**Survey of ionisation energy, minimum direct gap and electron affinity in films with (11-20) faces that contain nitrogen**

For this screening we calculated the ionisation energy, minimum direct gap and electron affinity of 17 films with (11-20) faces that contain nitrogen using HSE06 as implemented in VASP, and the results are collected in the table. Structural relaxation was done in a separate step with PBEsol, ahead of these calculations.

<table>
<tr><th>crystal</th><th>crystal structure</th><th>film</th><th>ionisation energy (eV)</th><th>minimum direct gap (eV)</th><th>electron affinity (eV)</th></tr>
<tr><td>BN(11-20)</td><td>wurtzite</td><td>6.4 Å</td><td>7.349</td><td>5.5</td><td>2.31</td></tr>
<tr><td>InAlN2(11-20)</td><td>–</td><td>8 Å, In at the surface</td><td>5.995</td><td>2.1</td><td>3.86</td></tr>
<tr><td>GaIn2N3(11-20)</td><td>P3m1</td><td>6.8 Å</td><td>5.993</td><td>1.7</td><td>4.34</td></tr>
<tr><td>InN(11-20)</td><td>wurtzite</td><td>5.3 Å</td><td>5.878</td><td>1.3</td><td>4.58</td></tr>
<tr><td>MgGeN2(11-20)</td><td>P3m1</td><td>6.4 Å</td><td>5.861</td><td>2.2</td><td>3.61</td></tr>
<tr><td>AlGaPN(11-20)</td><td>P3m1</td><td>8.6 Å</td><td>5.398</td><td>1.9</td><td>3.46</td></tr>
<tr><td>Al2PN(11-20)</td><td>R3m</td><td>10.3 Å</td><td>5.326</td><td>1.6</td><td>3.76</td></tr>
<tr><td>ScInPN(11-20)</td><td>R3m</td><td>7.5 Å</td><td>5.283</td><td>2.0</td><td>3.27</td></tr>
<tr><td>ScInN2(11-20)</td><td>–</td><td>7 Å, Sc at the surface</td><td>5.242</td><td>2.5</td><td>2.90</td></tr>
<tr><td>Li2SnN2(11-20)</td><td>P-3m1</td><td>6.5 Å</td><td>5.077</td><td>2.0</td><td>3.20</td></tr>
<tr><td>ScAlN2(11-20)</td><td>P3m1</td><td>6.7 Å</td><td>5.061</td><td>3.3</td><td>1.82</td></tr>
<tr><td>ScGaN2(11-20)</td><td>P3m1</td><td>10.1 Å</td><td>5.000</td><td>3.0</td><td>2.00</td></tr>
<tr><td>Sc2Al5In3N10(11-20)</td><td>–</td><td>8 Å, Sc at the surface</td><td>4.943</td><td>2.7</td><td>2.24</td></tr>
<tr><td>MgTiIn2N4(11-20)</td><td>P-6m2</td><td>8.8 Å</td><td>4.857</td><td>1.3</td><td>3.63</td></tr>
<tr><td>YAl2InN4(11-20)</td><td>R3m</td><td>7.8 Å</td><td>4.537</td><td>1.8</td><td>2.79</td></tr>
<tr><td>NaSnN(11-20)</td><td>P6_3mc</td><td>5.0 Å</td><td>4.092</td><td>1.0</td><td>3.09</td></tr>
<tr><td>YScAlN3(11-20)</td><td>P3m1</td><td>6.4 Å</td><td>3.959</td><td>2.2</td><td>1.72</td></tr>
</table>

- The minimum direct gap spans from 1.0 eV for NaSnN(11-20) up to 5.5 eV for BN(11-20).
- As a rule, though not without exceptions, a crystal with a larger electron affinity in this table has a smaller minimum direct gap.
- Compare InAlN2(11-20) with NaSnN(11-20): the electron affinity is larger for InAlN2(11-20) (3.86 eV against 3.09 eV), while the minimum direct gap is larger (2.1 eV against 1.0 eV).